The table lists the mean nearest-neighbour distance, electron affinity, minimum direct gap and ionisation energy of 12 single layers, calculated with PBE in GPAW 26.7.0.

<table>
<tr><th>crystal</th><th>mean nearest-neighbour distance (Å)</th><th>electron affinity (eV)</th><th>minimum direct gap (eV)</th><th>ionisation energy (eV)</th></tr>
<tr><td>LiBrO4</td><td>1.734</td><td>5.112</td><td>3.293</td><td>8.23</td></tr>
<tr><td>AlCl3</td><td>2.346</td><td>2.466</td><td>5.492</td><td>7.96</td></tr>
<tr><td>Y2Ge2S5</td><td>2.691</td><td>5.629</td><td>1.078</td><td>6.70</td></tr>
<tr><td>Sc2Ge2S5</td><td>2.606</td><td>5.035</td><td>1.048</td><td>6.08</td></tr>
<tr><td>ZnS</td><td>2.245</td><td>3.520</td><td>2.540</td><td>6.06</td></tr>
<tr><td>CrS2</td><td>2.292</td><td>4.926</td><td>0.938</td><td>5.86</td></tr>
<tr><td>Zr3Se4S2</td><td>2.624</td><td>5.120</td><td>0.770</td><td>5.75</td></tr>
<tr><td>Sb4Se5S</td><td>2.611</td><td>4.718</td><td>1.166</td><td>5.73</td></tr>
<tr><td>Zr2TiSe3S3</td><td>2.525</td><td>5.306</td><td>0.715</td><td>5.67</td></tr>
<tr><td>GaAuBr4</td><td>2.616</td><td>4.798</td><td>0.718</td><td>5.49</td></tr>
<tr><td>InCuSe2</td><td>2.635</td><td>4.246</td><td>0.990</td><td>5.24</td></tr>
<tr><td>Sn4Te3Se</td><td>2.857</td><td>3.447</td><td>0.757</td><td>4.20</td></tr>
</table>

AlCl3 had the largest minimum direct gap, 5.492 eV, and Zr2TiSe3S3 the smallest, 0.715 eV. As a tendency, crystals with a higher ionisation energy also showed a larger minimum direct gap. A counterexample was Y2Ge2S5 compared with ZnS. Its ionisation energy of 6.70 eV exceeded the 6.06 eV of ZnS, but its minimum direct gap of 1.078 eV was smaller than the 2.540 eV of ZnS. A further exception appeared when Sc2Ge2S5 was compared with Sb4Se5S. Despite the higher ionisation energy of Sc2Ge2S5 (6.08 eV, against 5.73 eV for Sb4Se5S), the minimum direct gap of Sc2Ge2S5 came out smaller: 1.048 eV for Sc2Ge2S5 and 1.166 eV for Sb4Se5S. Taken as a group, the 5 crystals that contain selenium averaged 0.880 eV in minimum direct gap, the remaining ones 2.158 eV.